**Calculated transverse speed of sound, bulk modulus and longitudinal speed of sound, crystals that contain magnesium**

Calculations with PBEsol in VASP 6.6.1 gave the transverse speed of sound, bulk modulus and longitudinal speed of sound of 10 crystals that contain magnesium, which are listed in the table.

\begin{tabular}{lrrr}
\hline
crystal & transverse speed of sound (km/s) & bulk modulus (GPa) & longitudinal speed of sound (km/s) \\
\hline
Mg3Zn2O5 (C2/m) & 4.44 & 170.4 & 7.80 \\
MgCdGe2O6 (R3) & 3.55 & 167.0 & 6.70 \\
Mg2Zn3O5 (Imm2) & 3.02 & 135.0 & 6.47 \\
La2MgSiO6 (R-3) & 3.02 & 177.7 & 6.30 \\
MgCdS2 (P3m1) & 2.21 & 59.7 & 4.84 \\
Mg2Cu2SnSb (P-4m2) & 2.69 & 74.3 & 4.71 \\
Ba2Mg4BiAs3 (Cm) & 2.54 & 44.7 & 4.24 \\
Mg2AgSb (Heusler) & 1.98 & 57.3 & 3.95 \\
Mg3HgTe4 (P-43m) & 1.58 & 37.5 & 3.33 \\
CsKMgSe2 (P-4m2) & 1.58 & 25.3 & 3.25 \\
\hline
\end{tabular}

The highest bulk modulus in the table belonged to La2MgSiO6 (177.7 GPa), the lowest to CsKMgSe2 (25.3 GPa). Where the bulk modulus was higher, the transverse speed of sound was mostly higher too. Not every pair followed it. La2MgSiO6 had a higher bulk modulus than MgCdGe2O6 (177.7 GPa against 167.0 GPa), but a transverse speed of sound of 3.02 km/s, which was lower than the 3.55 km/s of MgCdGe2O6. The 4 crystals that contain oxygen had a mean bulk modulus of 162.5 GPa, the others one of 49.8 GPa.